The following 8 crystals of space group R3 are listed with their formation energy and lattice parameter a, as calculated in the unnamed plane-wave code with r2SCAN+rVV10.

```
crystal    formation energy (eV/atom)  a (Å)
Co3PtSi4                       -0.423  6.335
MgZnGe2O6                      -2.119  4.943
AlGa5N6                        -0.872  5.478
AlIn3O6                        -2.220  5.317
AlGa5P6                        -0.541  6.644
PbSb2O6                        -1.332  5.612
ZnIn2SnO6                      -1.841  5.387
AlGa5As6                       -0.456  6.896
```

The lattice parameter a of AlGa5As6, 6.896 Å, is the largest in the table. That of MgZnGe2O6, 4.943 Å, is the smallest. The table shows a tendency toward a higher formation energy in crystals with a larger lattice parameter a.

The tendency does not hold for AlIn3O6 and MgZnGe2O6. Although the lattice parameter a of AlIn3O6 (5.317 Å) is larger than that of MgZnGe2O6 (4.943 Å), its formation energy (-2.220 eV/atom) is lower than that of MgZnGe2O6 (-2.119 eV/atom). The series AlGa5N6 5.478 Å, AlGa5P6 6.644 Å, AlGa5As6 6.896 Å replaces one element by the next below it in its group. The lattice parameter a rises at each step. The mean lattice parameter a is 5.315 Å among the 4 crystals that contain oxygen and 6.338 Å among the others.